We calculated the band gap and electron affinity of 7 films that contain titanium with PBE in VASP 6.6.1. The table gives the values.

| crystal | crystal structure | film | band gap (eV) | electron affinity (eV) |
|---|---|---|---|---|
| CaTi2O5(010) | Pmmn | 17.6 Å | 2.74 | 3.942 |
| Zr2Ti2SO7(100) | – | 8 Å, S at the surface | 2.72 | 4.550 |
| TiO2(100) | P4_2/mnm | 9.3 Å | 2.40 | 5.279 |
| Zr3Ti2O10(100) | – | 9 Å, Ti at the surface | 1.65 | 4.357 |
| TiSiO4(010) | Cmmm | 6.4 Å | 1.46 | 6.263 |
| TiSnO4(100) | Cmmm | 10.0 Å | 0.97 | 6.496 |
| HfTiS4(010) | Pc | 18.6 Å | 0.69 | 5.311 |

In this set, the band gap was largest for CaTi2O5(010), with 2.74 eV, and smallest for HfTiS4(010), with 0.69 eV. On the whole, the band gap was smaller where the electron affinity was larger, although the tendency was not strict. Zr2Ti2SO7(100) did not follow this tendency. Its electron affinity was larger than that of Zr3Ti2O10(100) (4.550 eV against 4.357 eV), yet its band gap was larger, at 2.72 eV against 1.65 eV. TiO2(100) and HfTiS4(010) had nearly the same electron affinity (5.279 eV and 5.311 eV) but a clearly different band gap: 2.40 eV against 0.69 eV.